### Single layers: ionisation energy and electron affinity

For 20 single layers, the table gives the ionisation energy and electron affinity as calculated in GPAW 26.7.0 at the HSE06@PBE level. Structure relaxation was done separately, with PBE, before these runs.

| crystal | ionisation energy (eV) | electron affinity (eV) |
|---|---|---|
| InBr | 5.528 | 2.457 |
| PbSe | 4.813 | 3.096 |
| WTeSe | 4.931 | 3.312 |
| MoTe2 | 4.975 | 3.397 |
| Sb2Te2O | 5.017 | 3.513 |
| GaInTe2 | 5.710 | 3.912 |
| AlInCdTe4 | 4.890 | 4.042 |
| SnPbBr4 | 7.076 | 4.088 |
| GaInSe2 | 6.244 | 4.096 |
| GeSn2Sb6Te12 | 5.061 | 4.117 |
| PtTeS | 5.063 | 4.164 |
| SnSb2Te4 | 5.018 | 4.172 |
| Re3Te2Se2Br | 6.254 | 4.754 |
| ZrHfS4 | 7.001 | 4.817 |
| BiSbSe3 | 5.931 | 4.883 |
| MoS3 | 7.094 | 4.896 |
| InBiSe3 | 6.043 | 4.948 |
| PtO2 | 8.153 | 4.974 |
| Bi2Sb2Se3S3 | 6.093 | 5.028 |
| Bi5SbS9 | 6.571 | 5.097 |

The ionisation energy ranges from 4.813 eV for PbSe to 8.153 eV for PtO2. Crystals with a higher ionisation energy mostly have a larger electron affinity as well. SnPbBr4 and BiSbSe3 go against this tendency. SnPbBr4 has the higher ionisation energy (7.076 eV against 5.931 eV), yet its electron affinity is smaller: 4.088 eV against 4.883 eV.